**Table of band gaps for crystals that contain bismuth**

For this table I ran GPAW with PBE0@PBE on 16 crystals that contain bismuth and took their band gaps from the output. The atomic positions and cells were taken from a prior PBE relaxation. The column with the mean atomic mass is taken from the formula, not from the calculations.

```
crystal	structure	band gap (eV)	mean atomic mass (u)
NaBiF4	R-3m	6.735	51
LaAl2BiO6	I-42m	4.508	50
LaAl2BiO6	P-3m1	3.977	50
RbLi6BiO6	R-3m	3.687	31
CaBi2O4	spinel	3.426	75
LiBiO2	R-3m	2.818	62
NaBiO2	R-3m	2.588	66
KBiO2	R-3m	2.565	70
RbBiO2	R-3m	2.449	82
BiS2	C2/m	2.404	91
CsBiO2	R-3m	2.370	93
CdBi2S4	I-42d	2.110	94
Ba4Zn2Bi2AsP	Cm	1.479	120
TlBiS2	R-3m	1.455	119
TlBiTe2	R-3m	1.201	167
BiSb	R3m	0.524	165
```

As far as I can see, band gap tends to drop as mean atomic mass rises in this set. One case that goes against this is NaBiF4 and RbLi6BiO6: NaBiF4 has the higher mean atomic mass of the two (51 u against 31 u), yet its band gap of 6.735 eV is larger than the 3.687 eV of RbLi6BiO6. I see this again for CaBi2O4 against NaBiO2. The values of 75 u and 66 u make CaBi2O4 the one with the higher mean atomic mass, whereas its band gap, at 3.426 eV, is larger than the value for NaBiO2, 2.588 eV. The series LiBiO2 2.818 eV, NaBiO2 2.588 eV, KBiO2 2.565 eV, RbBiO2 2.449 eV, CsBiO2 2.370 eV shows the band gap dropping steadily as the element moves down the group. I get the largest band gap for NaBiF4 (6.735 eV) and the smallest band gap for BiSb (0.524 eV).